The change in volume per atom and distance to the site's neighbours given here for 17 point defects in crystals that contain aluminium are computed values. They come from SevenNet-0 calculations carried out with SevenNet.

\begin{tabular}{lrrrr}
\hline
crystal & crystal structure & defect & change in volume (\%) & mean distance to neighbours (Å) \\
\hline
AlBN2 & P-4m2 & 12.5\% O, −1\% biaxial strain in the (001) plane & 0.29 & 1.9007 \\
TaNbAl2N4O2 & P1 & 6.25\% C & 0.98 & 1.9555 \\
Sr2AlMoO6 & Fm-3m & Nb-doped, cell of 40 atoms & 0.28 & 2.0078 \\
AlGaCu2O4 & P-3m1 & Na-doped, cell of 32 atoms & 1.63 & 2.0766 \\
ScAlGa2O6 & R3 & Sn-doped, cell of 40 atoms & 2.97 & 2.0891 \\
Al2Cu & antifluorite & 12.5\% Co & -0.16 & 2.4352 \\
AlAgO2 & P6\_3/mmc & P-doped, cell of 32 atoms & 3.87 & 2.4419 \\
Al2AsP & R3m & Ge-doped, −1.2\% biaxial strain in the (0001) plane, cell of 28 atoms & 0.19 & 2.4432 \\
Al5GaSb2As4 & Cm & Si-doped, cell of 24 atoms & -0.26 & 2.4904 \\
AlGa4As5 & R3m & Ge-doped, cell of 30 atoms & 0.23 & 2.5150 \\
AlGa3P4 & P-43m & 8.33\% Hg & 1.33 & 2.5409 \\
Al3NiPt & P3m1 & Mn-doped, cell of 30 atoms & 0.28 & 2.6248 \\
AlSb & zinc blende & Ga-doped, cell of 54 atoms & 0.01 & 2.6971 \\
LaAlO3 & I4/mcm & 12.5\% Ba & 1.27 & 2.7924 \\
TiAl & WC type & Si-doped, cell of 36 atoms & -1.24 & 2.8069 \\
Al5CuWMo & P4/mmm & Ta-doped, cell of 32 atoms & 0.62 & 2.8152 \\
AlIn2Sb3 & I-4m2 & Te-doped, cell of 30 atoms & 0.67 & 2.9613 \\
\hline
\end{tabular}

The change in volume per atom of P-doped AlAgO2 is the largest in this set, at 3.87 %. At the other end, Si-doped TiAl has a change in volume per atom of -1.24 %. Change in volume per atom and distance to the site's neighbours show no clear relation in this table. Averaged over the 6 crystals that contain oxygen, the change in volume per atom is 1.83 %. Averaged over the rest, it is 0.18 %.